The table below gives the gap between filled and empty levels and maximum atomic spin moment for 15 cadmium-doped crystals. All values were obtained from HSE06 calculations carried out in VASP. The crystal structures used in these calculations had been relaxed beforehand with PBEsol.

| crystal | crystal structure | defect | gap between filled and empty levels (eV) | max. spin moment of an atom (μB) |
|---|---|---|---|---|
| AlN | zinc blende | Cd-doped, cell of 32 atoms | 0.0 | 0.134 |
| LaAlO3 | R-3c | Cd-doped, cell of 40 atoms | 0.0 | 0.100 |
| AlCuO2 | R-3m | Cd-doped, cell of 28 atoms | 0.0 | 0.181 |
| Li3P | P6_3/mmc | Cd-doped, +2% biaxial strain in the (0001) plane, cell of 72 atoms | 0.0 | 0.075 |
| AlGaCu2O4 | P-3m1 | Cd-doped, cell of 32 atoms | 0.0 | 0.132 |
| LaYO3 | P3m1 | Cd-doped, cell of 30 atoms | 0.1 | 0.103 |
| AsI3 | – | Cd-doped, sheet, cell of 32 atoms | 0.1 | 0.036 |
| KFeSe2 | C2/c | Cd-doped, cell of 32 atoms | 0.2 | 3.551 |
| CsLaS2 | R-3m | Cd-doped, cell of 28 atoms | 0.2 | 0.098 |
| AlGaIn2O6 | P-6m2 | Cd-doped, cell of 40 atoms | 0.4 | 0.223 |
| NaScO2 | R-3m | Cd-doped, +4.5% biaxial strain in the (0001) plane, cell of 28 atoms | 0.5 | 0.309 |
| Ga4Se3S | – | Cd-doped, sheet, cell of 32 atoms | 0.8 | 0.168 |
| CsLi2Cl3 | Cmcm | Cd-doped, cell of 24 atoms | 1.3 | 0.299 |
| Mn3O4 | I4_1/amd | Cd-doped, cell of 28 atoms | 1.9 | 4.432 |
| MgAl2H8 | – | Cd-doped, sheet, cell of 44 atoms | 2.8 | 0.328 |

A larger gap between filled and empty levels is, for most of the crystals, accompanied by a larger maximum atomic spin moment. Comparing Cd-doped CsLaS2 and Cd-doped AlCuO2 shows a deviation from this behaviour, since Cd-doped CsLaS2 combines a larger gap between filled and empty levels (0.2 eV against 0.0 eV) with a maximum atomic spin moment that is smaller (0.098 μB against 0.181 μB). Of all entries, the maximum atomic spin moment is largest for Cd-doped Mn3O4, at 4.432 μB, and smallest for Cd-doped AsI3, at 0.036 μB.